**Volume per atom and density of crystals that contain hafnium**

In this section we look at 9 crystals that contain hafnium, whose volume per atom and density were calculated with PET-OMat-S in UPET and are given in the table below. We should add that the mean atomic mass does not come from the calculations, since it is fixed by the chemical formula alone.

| crystal | mean atomic mass (u) | volume per atom (Å³) | density (g/cm³) |
|---|---|---|---|
| ZrHfTi2O8 (C222) | 41.1 | 13.04 | 5.2 |
| Hf2PtWSi4 (Pm) | 106.0 | 16.29 | 10.8 |
| Hf4In2BO (P-3m1) | 121.3 | 18.24 | 11.0 |
| Hf2W2CN3 (P-6m2) | 97.3 | 11.23 | 14.4 |
| Hf3CrC2N2 (P4mm) | 79.9 | 11.61 | 11.4 |
| HfTa2NbN4 (P-6m2) | 86.2 | 10.98 | 13.0 |
| HfTi (Pmm2) | 113.2 | 19.81 | 9.5 |
| HfTaN2 (Amm2) | 96.9 | 11.17 | 14.4 |
| HfTi3Al2C2 (P3m1) | 50.0 | 14.71 | 5.6 |

Of the crystals in the table, HfTi has the largest volume per atom, 19.81 Å³, and HfTa2NbN4 the smallest, 10.98 Å³. The table suggests that the volume per atom generally runs against the density: crystals whose density is higher mostly have a volume per atom that is smaller.

The tendency does not hold for Hf4In2BO and ZrHfTi2O8. With a higher density (11.0 g/cm³ against 5.2 g/cm³), Hf4In2BO still has a larger volume per atom (18.24 Å³ against 13.04 Å³). The higher density of Hf4In2BO compared with ZrHfTi2O8 comes entirely from its heavier atoms, with a mean atomic mass of 121.3 u against 41.1 u. This more than makes up for the larger volume per atom of Hf4In2BO, as density is mean atomic mass over volume per atom. Splitting the table into the 4 crystals that contain nitrogen and those that do not, we find mean values of the volume per atom of 11.25 Å³ and 16.42 Å³ respectively.